# Density of states near the Fermi level and maximum atomic spin moment across palladium-doped crystals

This entry collects the density of states near the Fermi level and maximum atomic spin moment of 6 palladium-doped crystals. All values come from r2SCAN calculations run in VASP. Before these calculations, each structure was relaxed with PBEsol.

```
crystal	crystal structure	defect	DOS within 0.4 eV of the Fermi level (states/eV per atom)	max. spin moment of an atom (μB)
Fe2CoNi3B6	Amm2	Pd-doped, cell of 24 atoms	0.307	1.667
Fe3Ni13	P-6m2	Pd-doped, cell of 48 atoms	0.789	3.113
NiPt	P4/mmm	Pd-doped, cell of 32 atoms	1.018	0.918
Al2CoNi	P2/m	Pd-doped, cell of 32 atoms	0.534	1.092
MnPt3	Cu3Au type	Pd-doped, cell of 32 atoms	0.666	3.991
MnNi3	Cu3Au type	Pd-doped, cell of 32 atoms	0.648	3.610
```

The highest density of states near the Fermi level in the set belongs to Pd-doped NiPt (1.018 states/eV per atom), and the lowest belongs to Pd-doped Fe2CoNi3B6 (0.307 states/eV per atom). Whatever the density of states near the Fermi level, the maximum atomic spin moment varies without any evident dependence on it in this set.